**Computed band gaps: crystals that contain calcium**

The table lists the band gaps of 13 crystals that contain calcium, as calculated with PBEsol in GPAW 26.7.0. The crystal structures had been relaxed with PBE before these calculations. The mean atomic mass column is obtained from the formula alone, not from the calculations. Band gaps from PBEsol are, as a rule, smaller than those obtained in measurements.

```
crystal             band gap (eV)  mean atomic mass (u)
CaCoO2 (P4/mmm)             0.000                    33
Na5SrCaP3 (I-4m2)           0.605                    34
Ca2SnO4 (Pbam)              2.633                    38
SrCaZr2O6 (P4/mmm)          3.226                    41
CaRu2SnO6 (R32)             0.000                    46
BaCaCl2F2 (R-3m)            3.157                    48
CaZnCd2O4 (P1)              0.656                    49
BaCaSn2O6 (Fm-3m)           0.751                    51
Ca4Sb2O (I4/mmm)            0.913                    60
Ca2SbPSe6 (Fm-3m)           0.000                    71
SrCaCu2Sb2 (P-3m1)          0.000                    83
CaTe (rock salt)            1.566                    84
Ca2FeMoBi4 (P-4m2)          0.000                   133
```

The band gap cannot be told from the mean atomic mass here, since no clear relation between the two is found. For SrCaCu2Sb2 and CaTe, almost equal values of mean atomic mass are found, 83 u and 84 u, while the band gap differs clearly: 0.000 eV against 1.566 eV.